The table lists the formation energy, minimum optical phonon frequency and mean nearest-neighbour distance of 15 crystals that contain scandium, calculated with MACE-MPA-0 in MACE.

```
crystal     structure  formation energy (eV/atom)  min. optical phonon at Γ (cm⁻¹)  mean nearest-neighbour distance (Å)
LaSc6AlN8        Pmm2                      -1.643                           -225.9                                2.208
KScHf2O6         Amm2                      -3.279                             82.2                                2.099
ScAl5N6          P3m1                      -1.427                             53.5                                1.924
YScPdO4          I4mm                      -2.591                            -40.3                                2.097
Li2ScTaRh4       R-3m                      -0.612                             81.4                                2.594
ScGa3Cu4O8      P-3m1                      -1.710                             27.7                                1.914
Sc5AlN6          C2/m                      -1.784                            150.8                                2.195
ScTaCO          P-6m2                      -1.571                             76.3                                2.229
YScAlN3          Imm2                      -1.442                           -262.3                                2.162
LaSc2AlO6      Pmn2_1                      -3.353                            -59.1                                1.960
MgSc2ZrO6      P2_1/c                      -3.378                            -68.7                                2.063
ScInCu2S4      P222_1                      -0.815                             38.6                                2.377
ScAlIn2N4         R3m                      -0.588                             90.3                                2.231
ScTaGa2Ni2     Pmc2_1                      -0.484                             44.2                                2.508
ScVIr6B         F-43m                      -0.559                             71.5                                2.230
```

Li2ScTaRh4 had the largest mean nearest-neighbour distance, at 2.594 Å, and ScGa3Cu4O8 the smallest, at 1.914 Å. Crystals with a higher formation energy mostly had a larger mean nearest-neighbour distance as well. Against this, ScAl5N6 had a higher formation energy than Sc5AlN6 (-1.427 eV/atom and -1.784 eV/atom), while its mean nearest-neighbour distance was smaller (1.924 Å and 2.195 Å). The phonon frequencies were listed in the table, with imaginary frequencies given as negative values. Any such value showed that the structure was unstable in the form computed. Some of the crystals here exist only on paper, and the calculations did not indicate which of them can be made.